Computed change in volume per atom, maximum gap near the Fermi level and distance to the site's neighbours for point defects in crystals that contain silicon

You'll find 9 point defects in crystals that contain silicon listed below together with their change in volume per atom, maximum gap near the Fermi level and distance to the site's neighbours, each calculated with LDA using VASP 6.6.1.

```
crystal    crystal structure                      defect  change in volume (%)  max. gap near the Fermi level (eV)  mean distance to neighbours (Å)
SiGeO4               P-42_1m  Al-doped, cell of 24 atoms                -0.477                                3.66                            1.869
Si4SnC5                 P3m1   N-doped, cell of 40 atoms                -0.470                                0.21                            1.946
ZnSiN2                  P3m1  Al-doped, cell of 36 atoms                -0.278                                1.17                            1.863
Si3N4                 P6_3/m   O-doped, cell of 28 atoms                 0.583                                3.91                            1.792
SiO2                  rutile                     6.25% N                 0.858                                4.90                            1.790
SiGeSn2O8               C2/m  Sb-doped, cell of 36 atoms                 1.315                                1.26                            2.021
Si3Ge3N8                  Pm  Ga-doped, cell of 28 atoms                 2.225                                3.25                            1.855
TiSi3C4                 P3m1   P-doped, cell of 32 atoms                 3.410                                0.98                            2.247
Si2GeN4                  R3m  Ce-doped, cell of 28 atoms                 7.843                                1.13                            2.185
```

In most cases a larger maximum gap near the Fermi level goes with a smaller distance to the site's neighbours, although there are exceptions. The trend breaks down for Ce-doped Si2GeN4 and N-doped Si4SnC5. Although Ce-doped Si2GeN4 has the larger maximum gap near the Fermi level of the two (1.13 eV and 0.21 eV), its distance to the site's neighbours is larger than that of N-doped Si4SnC5 (2.185 Å and 1.946 Å). The distance to the site's neighbours ranges from 1.790 Å for SiO2 with 6.25% N up to 2.247 Å for P-doped TiSi3C4.